The table below lists the minimum optical phonon frequency and transverse speed of sound of 16 crystals of three elements, all calculated with r2SCAN in the unnamed code.

| crystal | min. optical phonon at Γ (cm⁻¹) | transverse speed of sound (km/s) |
|---|---|---|
| Cd2TeSe (R3m) | 30.82 | 1.6 |
| GaInS2 (P4/mmm) | 41.72 | 2.4 |
| HfMoN (P3m1) | 128.81 | 3.3 |
| Pb2SeS (P4/mmm) | -43.83 | 2.0 |
| TaNbMo2 (P2/m) | 143.93 | 2.5 |
| VWC (Pmn2_1) | 135.37 | 3.7 |
| HfTiO4 (I4_1md) | 56.99 | 3.9 |
| Hg3TeS2 (P3m1) | 14.06 | 1.3 |
| Sc5InN6 (P2/m) | 128.57 | 5.4 |
| HfTiSi4 (F222) | 161.39 | 4.3 |
| YIn2N3 (P-3m1) | 101.19 | 3.6 |
| Al3CoRh (P3m1) | 187.43 | 3.7 |
| AlFeCo2 (Heusler) | 255.40 | 4.0 |
| TiTaCo6 (P-6m2) | 126.02 | 3.5 |
| Cd2HgS3 (P3m1) | 25.53 | 1.7 |
| RbCdF3 (cubic perovskite) | 68.67 | 2.3 |

The highest minimum optical phonon frequency belongs to AlFeCo2 (255.40 cm⁻¹). The lowest minimum optical phonon frequency belongs to Pb2SeS (-43.83 cm⁻¹). Crystals with a higher minimum optical phonon frequency mostly have a higher transverse speed of sound as well. The tendency does not hold everywhere. Compare TaNbMo2 and HfTiO4: the minimum optical phonon frequency is 143.93 cm⁻¹ for TaNbMo2 and 56.99 cm⁻¹ for HfTiO4, while the transverse speed of sound is 2.5 km/s for TaNbMo2 and 3.9 km/s for HfTiO4, so the transverse speed of sound of TaNbMo2 is lower. With minimum optical phonon frequencies of 128.81 cm⁻¹ and 128.57 cm⁻¹, HfMoN and Sc5InN6 are nearly alike in this respect, yet the transverse speed of sound of HfMoN is 3.3 km/s and that of Sc5InN6 is 5.4 km/s. In the table, a negative phonon frequency stands for an imaginary one. An imaginary frequency means that the structure is not stable in this form.